## Calculated distance to the site's neighbours and change in volume per atom for point defects in crystals that contain tungsten

We used VASP with PBEsol to calculate the distance to the site's neighbours and change in volume per atom of 16 point defects in crystals that contain tungsten, and the table summarizes what came out.

```
crystal     crystal structure                                           defect  mean distance to neighbours (Å)  change in volume (%)
ZrAl6W                   C2/m  8.33% Sn, +1% biaxial strain in the (001) plane                             2.91                   1.2
Ta2W3Mo                  Cmm2                                         16.7% Bi                             2.88                   3.8
Nb2W2Mo                    Cm                                           10% Zr                             2.81                   0.7
Ag2Pt2WMo3                 Pm                                           25% Mg                             2.80                   0.2
WSi2                   I4/mmm                                         5.56% Ga                             2.64                   0.6
W2MoSi6                  C222                       Ga-doped, cell of 36 atoms                             2.64                   0.5
W3MoSi8                  Cmmm                       Fe-doped, cell of 36 atoms                             2.57                  -0.8
TaWMo2P4                 Amm2                                          8.33% S                             2.45                  -0.1
Sr2NiWO6                 I4/m                       Cl-doped, cell of 30 atoms                             2.36                   4.7
NbW2CN2                  Amm2                                            10% O                             2.24                   0.4
Nb3W3C5                    Cm                                         16.7% Sc                             2.21                   0.2
WMo6C7                  P-6m2                                          5.56% V                             2.16                  -0.5
WMoN                   I4_1md                                            10% B                             2.13                   0.6
W3MoO12                    P4                                          4.17% F                             2.04                   2.4
WO2                    rutile                                          6.25% N                             1.95                   0.7
Ir3WO8                    R-3                                          6.25% N                             1.90                   0.1
```

- Across the table, the distance to the site's neighbours ranges from 1.90 Å for Ir3WO8 with 6.25% N to 2.91 Å for ZrAl6W with 8.33% Sn.
- Sorting the crystals by distance to the site's neighbours gives no clear ordering of the change in volume per atom.
- Averaged over the 4 crystals that contain oxygen, the distance to the site's neighbours is 2.06 Å, whereas the remaining crystals average 2.54 Å.